### On the minimum direct gaps of crystals that contain titanium

We calculated the minimum direct gaps of 10 crystals that contain titanium with PBEsol in FLEUR MaX-R8.1. The table reports the results. The calculations start from structures relaxed with another method, r2SCAN. No calculation enters the mean atomic mass. It is derived from the formula of each crystal.

| crystal | structure | mean atomic mass (u) | minimum direct gap (eV) |
|---|---|---|---|
| Sr2TiPbO6 | P4/mmm | 52.6 | 1.04 |
| TiPN3 | Amm2 | 24.2 | 0.50 |
| HfTiO4 | I-4m2 | 48.4 | 2.50 |
| Ti3NiPt2Ge3 | I-4m2 | 90.0 | 0.81 |
| SrTi2PbO6 | P4/mmm | 48.7 | 2.02 |
| Lu4Ti3O12 | R-3 | 54.5 | 2.68 |
| TiSnCl6 | Fm-3m | 47.4 | 1.56 |
| TiRuTe | half-Heusler | 92.2 | 1.18 |
| MgTiN2 | R-3m | 25.0 | 1.41 |
| ZrTiO4 | I-4m2 | 33.8 | 2.52 |

Among these crystals, Lu4Ti3O12 reaches the largest minimum direct gap. The crystal with the smallest minimum direct gap is TiPN3. No clear trend links the mean atomic mass to the minimum direct gap here. The 5 crystals that contain oxygen have a mean minimum direct gap of 2.15 eV. The others average 1.09 eV.